Band gaps of crystals that contain selenium

The 9 crystals that contain selenium in the table below were treated with r2SCAN in VASP, and their calculated band gaps are listed. The geometries were taken from earlier relaxations performed with PBE. Unlike the other columns, the mean atomic mass is obtained from the formula rather than from the calculations.

```json
[
  {"crystal": "InAgSeO (P3m1)", "mean atomic mass (u)": 79.4, "band gap (eV)": 0.000},
  {"crystal": "Pt2Pb3SeS4 (Cm)", "mean atomic mass (u)": 121.9, "band gap (eV)": 0.000},
  {"crystal": "Na3SeS2 (P4/mmm)", "mean atomic mass (u)": 35.3, "band gap (eV)": 0.000},
  {"crystal": "MgZnHg2Te2Se2 (Pmm2)", "mean atomic mass (u)": 113.0, "band gap (eV)": 0.410},
  {"crystal": "Tl3SeS2N (Cm)", "mean atomic mass (u)": 110.0, "band gap (eV)": 0.432},
  {"crystal": "Cd2TeSe (R3m)", "mean atomic mass (u)": 107.8, "band gap (eV)": 0.554},
  {"crystal": "SnPb2SeS2 (Cm)", "mean atomic mass (u)": 112.7, "band gap (eV)": 0.565},
  {"crystal": "TeSe5 (C2)", "mean atomic mass (u)": 87.1, "band gap (eV)": 1.012},
  {"crystal": "Zn5Se3S2 (I-4m2)", "mean atomic mass (u)": 62.8, "band gap (eV)": 1.950}
]
```

Within this set, the band gap does not vary with the mean atomic mass in any systematic way.